Here we have 15 crystals that contain phosphorus. Their volume per atom and band gap were computed with PBE, using GPAW.

```
crystal,structure,volume per atom (Å³),band gap (eV)
Li3PSe2S2,P-42m,21.73,1.88
KMgP,P4/nmm,25.30,1.69
Al6AsP5,P3m1,21.35,1.63
Al2TlP3,I-4m2,23.05,1.07
K4CdP2,R-3m,36.72,0.84
Al2In2BP5,Cm,20.66,0.77
Na4CuAuP2,C2/m,20.93,0.54
Ga4As3P,Pc,23.27,0.43
NiSi3P4,I-42m,17.76,0.32
In2BAsP2,Imm2,21.52,0.30
TaNbPC,P-6m2,16.52,0.00
Nb3AsP2,Cm,16.53,0.00
Si2GeSnP4,I-4,21.04,0.00
Cd3Cu3P4,P-42m,19.74,0.00
ZrCuP,P-62m,15.17,0.00
```

If we split the table, the 3 crystals that contain aluminium average 1.16 eV in band gap, the remaining ones 0.50 eV. There is a clear tendency in the table for a larger band gap to come with a larger volume per atom. Look at Li3PSe2S2 and K4CdP2 to see that the rule is not strict: Li3PSe2S2 has a larger band gap (1.88 eV against 0.84 eV), but a smaller volume per atom (21.73 Å³ against 36.72 Å³).